The table lists the distance to the site's neighbours and substitution energy of 16 tin-doped crystals. We calculate all values with MACE-MPA-0 in MACE.

| crystal | crystal structure | defect | mean distance to neighbours (Å) | substitution energy (eV) |
|---|---|---|---|---|
| InAlN2 | I-42d | Sn-doped, +1.2% biaxial strain in the (001) plane, cell of 32 atoms | 2.13 | 0.1 |
| Al2SiO5 | Pnnm | Sn-doped, cell of 32 atoms | 2.11 | 5.1 |
| Ge | diamond | Sn-doped, cell of 32 atoms | 2.61 | 0.2 |
| Al2CuS4 | – | Sn-doped, sheet, cell of 28 atoms | 2.57 | 2.7 |
| In7Sb2As5 | C2/m | Sn-doped, cell of 28 atoms | 3.04 | 0.1 |
| Al3Ga3Sb5P | P3m1 | Sn-doped, cell of 36 atoms | 2.83 | 0.7 |
| La2GaIn | P4/mmm | Sn-doped, cell of 32 atoms | 3.34 | -0.2 |
| ScAl2InO6 | R3 | Sn-doped, cell of 40 atoms | 2.08 | 4.6 |
| BiSbTe2S | – | Sn-doped, sheet, cell of 20 atoms | 2.93 | 0.1 |
| HfO2 | P4_2/nmc | Sn-doped, cell of 24 atoms | 2.03 | 6.3 |
| HfTiN2 | P4/mmm | Sn-doped, cell of 32 atoms | 2.24 | 6.1 |
| SiGe6C | P3m1 | Sn-doped, cell of 32 atoms | 2.55 | 0.5 |
| Bi3SbTe6 | – | Sn-doped, sheet, cell of 20 atoms | 3.15 | 0.1 |
| Si | C2/m | Sn-doped, cell of 32 atoms | 2.58 | 0.3 |
| Sc4Se3S3 | – | Sn-doped, sheet, cell of 20 atoms | 2.87 | 3.5 |
| InN | zinc blende | Sn-doped, cell of 32 atoms | 2.11 | 0.3 |

As a rule, the table shows a smaller distance to the site's neighbours for crystals whose substitution energy is higher. Compared with Sn-doped InAlN2, Sn-doped Sc4Se3S3 goes against the trend. It has a higher substitution energy, 3.5 eV instead of 0.1 eV, and still its distance to the site's neighbours of 2.87 Å is larger than the 2.13 Å of Sn-doped InAlN2. At 3.34 Å, the distance to the site's neighbours of Sn-doped La2GaIn is the largest distance to the site's neighbours in the table. The smallest distance to the site's neighbours belongs to Sn-doped HfO2, with 2.03 Å. All defects here are neutral. Their energies refer to atoms exchanged with the pure elements.